Poisson's ratio and elastic constant C12 in crystals that contain rhenium

For 10 crystals that contain rhenium I give here the Poisson's ratio and elastic constant C12. The values come from my own calculations with MACE-MPA-0, run in MACE.

| crystal | structure | Poisson's ratio | C12 (GPa) |
|---|---|---|---|
| ReWO6 | P4/mmm | 0.2669 | 237.9 |
| ReW2O9 | P-3m1 | 0.2699 | 103.1 |
| FeNi5PdRe | P4/mmm | 0.3067 | 175.0 |
| V2Ga2CoRe3 | R3m | 0.3398 | 202.6 |
| CsReS4 | I4_1/amd | 0.3424 | 6.8 |
| MgTaZnRe | F-43m | 0.3650 | 148.9 |
| TiFeNiRe | P4mm | 0.3841 | 184.6 |
| HfTaZnRe | F-43m | 0.3857 | 161.8 |
| AlRe3 | R-3m | 0.3964 | 281.5 |
| NiReSb | half-Heusler | 0.4247 | 141.5 |

Sorting the crystals by Poisson's ratio brings no clear order into their elastic constant C12.